We consider 11 crystals of three elements. Their maximum zone-centre phonon frequency without LO shift, volume per atom and minimum optical phonon frequency were calculated with UPET 0.3.1 at the PET-MAD-S 1.6 level and are listed below.

| crystal | max. phonon at Γ, no LO shift (cm⁻¹) | volume per atom (Å³) | min. optical phonon at Γ (cm⁻¹) |
|---|---|---|---|
| BaCuF3 (cubic perovskite) | 366.2 | 14.99 | -58.57 |
| LiY6In (P-6m2) | 294.2 | 29.01 | -34.61 |
| InAuS3 (C2/c) | 333.5 | 22.16 | 36.59 |
| Li2Zn5Pt5 (Cmm2) | 362.5 | 16.67 | 37.40 |
| ZnCdO2 (P3m1) | 541.4 | 13.89 | 66.53 |
| NaAuS2 (I4_1/amd) | 323.9 | 19.67 | 76.07 |
| Al4AsP3 (Cm) | 429.6 | 21.09 | 94.52 |
| TaVN (P3m1) | 559.9 | 11.86 | 101.26 |
| TaSiB2 (R-3m) | 576.4 | 11.04 | 154.68 |
| Nb2CS (Imm2) | 527.1 | 13.53 | 157.84 |
| Ti2VC3 (I4/mmm) | 674.1 | 9.83 | 209.08 |

As the maximum zone-centre phonon frequency without LO shift increases, the volume per atom mostly decreases. Not every pair follows this pattern. For Al4AsP3 the maximum zone-centre phonon frequency without LO shift is 429.6 cm⁻¹ and for Li2Zn5Pt5 it is 362.5 cm⁻¹, so Al4AsP3 has the higher maximum zone-centre phonon frequency without LO shift, yet the volume per atom of Al4AsP3, 21.09 Å³, is larger than the 16.67 Å³ of Li2Zn5Pt5. LiY6In shows the largest volume per atom in the table (29.01 Å³), while the smallest belongs to Ti2VC3 (9.83 Å³).

In the table of phonon frequencies, a negative value denotes an imaginary frequency. Its presence means that the structure is not stable in this form.